# Elastic constant C11 and density of crystals of space group Fm-3m: calculated values

Below, 15 crystals of space group Fm-3m are listed together with their elastic constant C11 and density, which were obtained from MACE-MPA-0 calculations in MACE. It is not shown by calculations of this kind whether all of these crystals can be made, and some of them exist only on paper.

| crystal | C11 (GPa) | density (g/cm³) |
|---|---|---|
| TaNb3 | 229.31 | 10.4 |
| BaCaTi2O6 | 308.03 | 4.9 |
| Mg2Sc6O | 86.48 | 2.9 |
| Sc6In2O | 114.01 | 4.7 |
| Sc6Ga2O | 123.77 | 4.2 |
| La2MnGa6 | 140.40 | 6.8 |
| NaGa3 | 35.44 | 4.7 |
| Mg7Nb | 58.83 | 2.6 |
| Ba2RuBiO6 | 222.21 | 7.1 |
| FeAg3 | 89.81 | 9.3 |
| FeSi3 | 111.61 | 4.8 |
| Sc6Al2O | 110.84 | 3.2 |
| NiW3 | 231.99 | 17.1 |
| Pb2SbPO6 | 197.77 | 8.4 |
| PaBa2LaO6 | 204.88 | 6.6 |

Where the elastic constant C11 is higher, the density is mostly higher too. One exception is given by BaCaTi2O6, whose elastic constant C11 (308.03 GPa) is higher than that of FeAg3 (89.81 GPa) while its density (4.9 g/cm³) is lower than that of FeAg3 (9.3 g/cm³). The elastic constant C11 does not change in one direction along the series Sc6Al2O 110.84 GPa, Sc6Ga2O 123.77 GPa, Sc6In2O 114.01 GPa, in which a single element is replaced by the next one down its group. The lowest elastic constant C11 was calculated for NaGa3 and the highest for BaCaTi2O6, with values of 35.44 GPa and 308.03 GPa respectively.